Calculations with PBE in Quantum ESPRESSO gave the Drude plasma energy, density and product of resistivity and mean free path of 6 crystals of two elements. The table below shows the results.

```
crystal   structure  Drude plasma energy (eV)  density (g/cm³)  resistivity × mean free path (×10⁻¹⁶ Ω m²)
W3Mo     Cu3Au type                       7.7           16.471                                        4.79
ScRu      CsCl type                       7.3            7.335                                        6.36
CoRh         P4/mmm                       7.2           10.642                                        4.11
CaCd      CsCl type                       6.1            4.491                                       10.91
TiC       rock salt                       3.6            4.890                                       23.12
Sr3Ca    Cu3Au type                       2.2            2.445                                       20.24
```

W3Mo has the highest density in the table (16.471 g/cm³). The lowest belongs to Sr3Ca (2.445 g/cm³). Crystals with a higher Drude plasma energy mostly have a higher density as well. ScRu and CoRh are an exception. ScRu has the higher Drude plasma energy (7.3 eV against 7.2 eV). Yet its density is lower, at 7.335 g/cm³ against 10.642 g/cm³.